### Calculated values of surface energy, work function and mean nearest-neighbour distance across films that contain silicon

The table below lists the calculated surface energy, work function and mean nearest-neighbour distance of 13 films that contain silicon. All values were obtained with PBEsol in VASP 6.6.1.

| crystal | crystal structure | film | surface energy (J/m²) | work function (eV) | mean nearest-neighbour distance (Å) |
|---|---|---|---|---|---|
| BaSi2(11-20) | P6/mmm | 8.2 Å | 0.50 | 3.224 | 2.7186 |
| MgScPtSi(10-10) | P6_3mc | 11.2 Å | 1.50 | 3.347 | 2.5570 |
| SrSi2(100) | I4_1/amd | 6.6 Å | 0.94 | 3.476 | 2.5879 |
| HfTaSi(010) | Pnma | 3.6 Å | 2.69 | 3.742 | 2.5840 |
| Nb4CoSi(101) | P4/mcc | 7.7 Å | 2.71 | 4.168 | 2.5093 |
| WMoSi4(100) | Cmmm | 4.5 Å | 2.46 | 4.322 | 2.5179 |
| ZrTiPt2Si2(100) | Pmn2_1 | 3.8 Å | 2.34 | 4.380 | 2.5221 |
| ZrSiS(100) | P4/nmm | 5.3 Å | 1.95 | 4.420 | 2.5381 |
| CoNi2Si6(100) | Immm | 3.8 Å | 1.65 | 4.624 | 2.2872 |
| CoPdSi2(100) | P2_1 | 9.2 Å | 1.12 | 4.683 | 2.3536 |
| PdPtSi2(010) | P2_1/m | 5.3 Å | 1.66 | 4.772 | 2.3817 |
| SiC(100) | Ama2 | 4.3 Å | 0.68 | 4.841 | 1.7383 |
| Ni2Si(010) | Pnma | 5.6 Å | 2.29 | 5.026 | 2.2860 |

Crystals with a larger mean nearest-neighbour distance tend to have a smaller work function. The trend does not hold for ZrSiS(100) and Nb4CoSi(101). Although the mean nearest-neighbour distance of ZrSiS(100), 2.5381 Å, is larger than that of Nb4CoSi(101), 2.5093 Å, its work function is larger, at 4.420 eV against 4.168 eV. Among these crystals, Ni2Si(010) has the largest work function at 5.026 eV, while BaSi2(11-20) has the smallest at 3.224 eV. The mean nearest-neighbour distance of MgScPtSi(10-10) (2.5570 Å) is close to that of ZrTiPt2Si2(100) (2.5221 Å), whereas their work function is clearly different (3.347 eV and 4.380 eV).